Computed mean nearest-neighbour distance and surface energy for films with (11-20) faces

Calculations with PET-OMat-S in UPET supply the mean nearest-neighbour distance and surface energy of 19 films with (11-20) faces, which the following table sets side by side.

| crystal | crystal structure | film | mean nearest-neighbour distance (Å) | surface energy (J/m²) |
|---|---|---|---|---|
| AlGaInN3(11-20) | P3m1 | 8.2 Å | 1.9226 | 1.43 |
| LiNbO3(11-20) | R3c | 10.3 Å | 1.8985 | 0.91 |
| HfTiSbP(11-20) | P6_3mc | 3.7 Å | 2.5266 | 1.03 |
| In2SbP(11-20) | R3m | 4.4 Å | 2.6059 | 0.31 |
| MgGeN2(11-20) | R3m | 9.6 Å | 1.8719 | 1.12 |
| CuGeAsSe(11-20) | R3m | 7.9 Å | 2.4040 | 0.46 |
| KLiNb2Se4(11-20) | P-3m1 | 8.8 Å | 2.6137 | 0.82 |
| HfTi3CN3(11-20) | R3m | 7.7 Å | 2.0534 | 2.70 |
| YCuTe2(11-20) | P3m1 | 4.3 Å | 2.6633 | 0.34 |
| SrGe2(11-20) | CdI2 type | 6.2 Å | 2.8363 | 0.60 |
| GaAl3N4(11-20) | P3m1 | 4.7 Å | 1.8437 | 2.16 |
| VGaGe2(11-20) | P3m1 | 4.1 Å | 2.4944 | 0.54 |
| Al(11-20) | hcp | 7.1 Å | 2.7586 | 0.90 |
| TaW2C3(11-20) | P-6m2 | 5.9 Å | 2.0911 | 3.26 |
| ScTlS2(11-20) | P6_3/mmc | 9.3 Å | 2.6416 | 0.49 |
| VSiC2(11-20) | R3m | 4.6 Å | 1.8409 | 2.06 |
| In2AsP(11-20) | R-3m | 3.9 Å | 2.5728 | 0.35 |
| Al2Ga3Sb5(11-20) | R3m | 4.4 Å | 2.6410 | 0.41 |
| In2CS(11-20) | R3m | 7.7 Å | 2.2618 | 0.71 |

Between In2SbP(11-20), at 0.31 J/m², and TaW2C3(11-20), at 3.26 J/m², lie the surface energies of all the other crystals. The table shows an opposing tendency: a larger mean nearest-neighbour distance usually goes with a lower surface energy. Compare SrGe2(11-20) with In2SbP(11-20). The mean nearest-neighbour distance is larger for SrGe2(11-20), 2.8363 Å against 2.6059 Å, and still the surface energy of SrGe2(11-20) is higher: 0.60 J/m² against 0.31 J/m². A further counterexample comes from Al(11-20) and CuGeAsSe(11-20). Al(11-20) carries the larger mean nearest-neighbour distance (2.7586 Å against 2.4040 Å), and still its surface energy comes out higher, at 0.90 J/m² compared with 0.46 J/m² for CuGeAsSe(11-20). Split the table in two: 4 crystals contain carbon and average a surface energy of 2.18 J/m², and the remaining ones average 0.79 J/m².